**The density of states near the Fermi level and work function of films with (100) faces**

This table gives the density of states near the Fermi level and work function for 10 films with (100) faces. The values come from calculations with PBEsol, done in GPAW 26.7.0. All structures had first been relaxed with PBE.

```
crystal          crystal structure    film  DOS within 0.2 eV of the Fermi level (states/eV per atom)  work function (eV)
MgZr2TiBi2(100)               Immm   6.3 Å                                                        1.0                3.83
WMoSi4(100)                   C2/m  11.8 Å                                                        0.4                4.51
TaAl3(100)                  I4/mmm   9.7 Å                                                        0.4                4.43
TiSi2(100)                    Fddd   4.8 Å                                                        0.6                3.93
InBi(100)                   P4/nmm   9.9 Å                                                        0.4                3.98
GaNi2As(100)                Pmn2_1   6.9 Å                                                        0.5                4.73
CoAuAs2S2(100)                P2_1  17.6 Å                                                        0.5                4.73
NiSi(100)                     Pnma  10.3 Å                                                        0.4                4.89
HfW(100)                      Cmmm   6.7 Å                                                        1.5                3.67
TiCu(100)                   P4/nmm   7.8 Å                                                        1.0                3.63
```

- Crystals with a larger work function mostly have a lower density of states near the Fermi level. There are exceptions.
- GaNi2As(100) and InBi(100) go against this tendency. The work function of GaNi2As(100) is larger, 4.73 eV against 3.98 eV. Yet its density of states near the Fermi level is higher, 0.5 states/eV per atom against 0.4 states/eV per atom.
- If only the 3 crystals that contain titanium are counted, the mean work function is 3.80 eV. The other crystals give a mean of 4.42 eV.